**Computed formation energy, shear modulus and elastic constant C11 in crystals that contain titanium**

In this table you will find 16 crystals that contain titanium. I computed their formation energy, shear modulus and elastic constant C11 with PET-OMAD-S, running UPET 0.3.1.

| crystal | formation energy (eV/atom) | shear modulus (GPa) | C11 (GPa) |
|---|---|---|---|
| Zr2TiNb3 (P-6m2) | 0.17 | 13 | 166.28 |
| TiTaAl2 (I4/mmm) | -0.34 | 72 | 169.17 |
| ScTi6W (P-6m2) | 0.11 | 40 | 176.65 |
| TiNbAl4Cu2 (P-4m2) | -0.22 | 54 | 178.23 |
| Ti3Ga (P6_3/mmc) | -0.35 | 58 | 202.64 |
| TiTaAg2 (P-6m2) | 0.18 | 40 | 207.67 |
| TiTa2N (P4/nmm) | -0.91 | 69 | 272.98 |
| Ti6AlInC2 (P4/mmm) | -0.64 | 86 | 293.66 |
| TiAlN2 (P-4m2) | -1.35 | 80 | 329.27 |
| TiAl2Ru3 (P4/mmm) | -0.71 | 101 | 336.37 |
| TiAlC2 (P4/mmm) | -0.12 | 83 | 403.06 |
| Ti2Mo2CN (I-4m2) | -0.70 | 89 | 417.88 |
| TiWC (P3m1) | -0.54 | 104 | 428.77 |
| HfTiNbC3 (I4mm) | -0.87 | 168 | 468.16 |
| Mg3TiB8 (P6/mmm) | -0.34 | 150 | 468.42 |
| Ti2MoCN2 (I4/mmm) | -1.23 | 155 | 492.24 |

As a rough rule, the higher the shear modulus, the higher the elastic constant C11, with some exceptions. Not every pair fits. For TiTaAl2 and TiTaAg2 the shear modulus is 72 GPa and 40 GPa, the elastic constant C11 169.17 GPa and 207.67 GPa, so TiTaAl2 has the lower elastic constant C11 in spite of its higher shear modulus. Of the crystals in the table, HfTiNbC3 has the highest shear modulus (168 GPa) and Zr2TiNb3 the lowest (13 GPa).